## Crystals of space group P-4m2 that contain gold compared by mean nearest-neighbour distance, formation energy, density and density of states near the Fermi level

We calculated the mean nearest-neighbour distance, formation energy, density and density of states near the Fermi level of 10 crystals of space group P-4m2 that contain gold with PBE, running the calculations in VASP 6.6.1. The table gathers the results.

| crystal | mean nearest-neighbour distance (Å) | formation energy (eV/atom) | density (g/cm³) | DOS within 0.2 eV of the Fermi level (states/eV per atom) |
|---|---|---|---|---|
| Na4Tl3Au | 3.19 | -0.175 | 7.20 | 0.373 |
| Au2PdSn2Sb | 2.85 | -0.064 | 9.94 | 0.444 |
| AlIn2AuSb4 | 2.75 | -0.036 | 5.89 | 0.451 |
| Mn2CuAuAs2 | 2.57 | 0.023 | 8.84 | 0.463 |
| ScZnAuC2 | 2.26 | 0.848 | 7.21 | 0.654 |
| Co2CuAuAs2 | 2.41 | 0.148 | 10.02 | 0.822 |
| Fe2CuAuSb2 | 2.68 | 0.195 | 9.97 | 0.825 |
| Fe2CuAuP2 | 2.31 | 0.159 | 8.62 | 0.865 |
| Fe2CuAuAs2 | 2.49 | 0.177 | 9.51 | 0.914 |
| Fe2Ni3Au3 | 2.64 | 0.094 | 13.07 | 1.126 |

Sort the rows by formation energy and the mean nearest-neighbour distance mostly drops as you go, so a higher formation energy usually means a smaller mean nearest-neighbour distance. Not every pair follows this rule. Fe2CuAuSb2 has a higher formation energy than Co2CuAuAs2 (0.195 eV/atom against 0.148 eV/atom), yet its mean nearest-neighbour distance is larger: 2.68 Å against 2.41 Å. For mean nearest-neighbour distance, the table runs from 2.26 Å for ScZnAuC2 up to 3.19 Å for Na4Tl3Au. In Fe2CuAuP2 2.31 Å, Fe2CuAuAs2 2.49 Å, Fe2CuAuSb2 2.68 Å, a single element is replaced by the next one down its group each time, and the mean nearest-neighbour distance goes up with each replacement.